The values of lattice parameter a and density in this table are calculated, not measured. They come from PBE runs in VASP for 7 crystals of space group Pm-3.

| crystal | a (Å) | density (g/cm³) |
|---|---|---|
| PdB6 | 3.899 | 4.8 |
| NaRhH6 | 3.969 | 3.5 |
| SrScH6 | 4.160 | 3.2 |
| CaB6 | 4.651 | 1.7 |
| Zr6RuGe | 5.446 | 7.4 |
| Mg6ZrN | 5.473 | 2.5 |
| Hf7S | 5.537 | 12.5 |

In this set, the lattice parameter a does not follow the density in any clear way. The largest lattice parameter a here is 5.537 Å, for Hf7S. The smallest is 3.899 Å, for PdB6.